**Band gap and minimum optical phonon frequency: results for crystals that contain titanium**

We ran RPBE calculations in SIESTA 5.4.2 for 9 crystals that contain titanium. The table shows the resulting band gap and minimum optical phonon frequency.

| crystal | structure | band gap (eV) | min. optical phonon at Γ (cm⁻¹) |
|---|---|---|---|
| TiMoN2 | P-3m1 | 0.000 | 211 |
| Ti2SiGe | C2/m | 0.000 | 82 |
| TiO2 | I4_1/amd | 2.093 | 68 |
| TiNbCl6 | Fm-3m | 0.000 | -53 |
| SrTiO3 | cubic perovskite | 1.773 | -176 |
| HfTiO4 | I-4m2 | 2.167 | -183 |
| PbTiO3 | cubic perovskite | 1.684 | -216 |
| TiCdSO2 | P4/mmm | 0.000 | -259 |
| BaTiO3 | cubic perovskite | 1.676 | -278 |

In this set, the minimum optical phonon frequency does not follow the band gap in any clear way. Across the table, the minimum optical phonon frequency ranges from -278 cm⁻¹ for BaTiO3 to 211 cm⁻¹ for TiMoN2.

A minus sign in the frequency column marks an imaginary frequency. Such a frequency means that this form of the structure is not stable.